### A comparison of ionisation energy and band gap across films that contain scandium

This table summarizes calculated values of ionisation energy and band gap for 16 films that contain scandium. Each value comes from PBE, as implemented in VASP 6.6.1. The geometries were taken from an earlier relaxation with PBEsol.

\begin{tabular}{lrrrr}
\hline
crystal & crystal structure & film & ionisation energy (eV) & band gap (eV) \\
\hline
Sc2O3(0001) & P-3m1 & 16.6 Å & 6.87 & 3.733 \\
ScNbO4(001) & P2/c & 10.1 Å & 6.74 & 3.082 \\
ScTaO4(001) & C2/m & 6.5 Å & 6.59 & 3.926 \\
La2ScAlO6(11-20) & R-3 & 11.1 Å & 5.92 & 3.821 \\
ScCuSe2(110) & I-42d & 8.0 Å & 5.80 & 0.880 \\
Sc2SnO5(001) & – & 10 Å, O at the surface & 5.36 & 3.321 \\
ScZnAlO4(11-20) & R3m & 6.5 Å & 5.36 & 2.621 \\
Sc2GeS4(100) & I-4m2 & 5.2 Å & 4.96 & 1.004 \\
Sc2GeTe4(100) & I-4m2 & 5.8 Å & 4.89 & 0.691 \\
Sc2GeTe3Se(100) & Imm2 & 14.3 Å & 4.62 & 0.373 \\
ScInN2(010) & Pna2\_1 & 10.6 Å & 4.47 & 1.657 \\
ScAlInN3(010) & Imm2 & 8.9 Å & 4.31 & 1.611 \\
ScAlN2(11-20) & P3m1 & 10.0 Å & 4.26 & 2.194 \\
Sc3In2N5(110) & C2/m & 9.1 Å & 3.97 & 0.738 \\
ScNbC2(10-10) & R-3m & 3.7 Å & 3.51 & 0.152 \\
ScIn2N3(110) & – & 11 Å, Sc at the surface & 3.47 & 0.628 \\
\hline
\end{tabular}

At one end of the range stands Sc2O3(0001), with an ionisation energy of 6.87 eV, and at the other ScIn2N3(110), with 3.47 eV. A larger band gap generally goes along with a higher ionisation energy in this set. Not every pair follows this pattern. Although ScAlN2(11-20) has a larger band gap than ScCuSe2(110), 2.194 eV versus 0.880 eV, its ionisation energy of 4.26 eV is lower than that of ScCuSe2(110), which is 5.80 eV.